# Crystals that contain aluminium: maximum zone-centre phonon frequency without LO shift and lattice thermal conductivity at 300 K

The table lists the maximum zone-centre phonon frequency without LO shift and lattice thermal conductivity at 300 K of 13 crystals that contain aluminium, calculated with r2SCAN in the unnamed code.

| crystal | structure | max. phonon at Γ, no LO shift (cm⁻¹) | lattice thermal conductivity at 300 K (W/(m K)) |
|---|---|---|---|
| Al2CuAgTe4 | I-4 | 319.6 | 3.9 |
| AlCuSeS | I2_12_12_1 | 417.8 | 5.6 |
| AlIn2BiAs2 | Cm | 339.6 | 7.6 |
| Al2In3As5 | R3m | 367.2 | 17.6 |
| AlGaBi2 | I-42d | 287.8 | 19.8 |
| AlGa4Sb5 | R3m | 325.2 | 31.8 |
| AlGa4As5 | R3m | 376.3 | 34.4 |
| Al3Ga2As5 | I-4m2 | 394.4 | 38.4 |
| Al5As3P2 | R3m | 459.7 | 54.5 |
| AlGa4P5 | R3m | 458.7 | 58.0 |
| AlGaIn2N4 | R3m | 785.0 | 63.5 |
| AlGa4N5 | R3m | 795.1 | 126.2 |
| Al2Ga3N5 | R3m | 831.4 | 127.3 |

A higher lattice thermal conductivity at 300 K tends to go with a higher maximum zone-centre phonon frequency without LO shift. AlGa4Sb5 and AlCuSeS go against this tendency: AlGa4Sb5 has the higher lattice thermal conductivity at 300 K (31.8 W/(m K) against 5.6 W/(m K)), yet its maximum zone-centre phonon frequency without LO shift is lower (325.2 cm⁻¹ against 417.8 cm⁻¹). AlGaBi2 and AlIn2BiAs2 also break the tendency: AlGaBi2 has the higher lattice thermal conductivity at 300 K (19.8 W/(m K) against 7.6 W/(m K)), yet its maximum zone-centre phonon frequency without LO shift is lower than that of AlIn2BiAs2 (287.8 cm⁻¹ against 339.6 cm⁻¹). The 3 crystals that contain nitrogen have a mean lattice thermal conductivity at 300 K of 105.7 W/(m K), the others one of 27.2 W/(m K). Of all entries, Al2Ga3N5 reaches the highest lattice thermal conductivity at 300 K (127.3 W/(m K)), while Al2CuAgTe4 stays at the lowest (3.9 W/(m K)).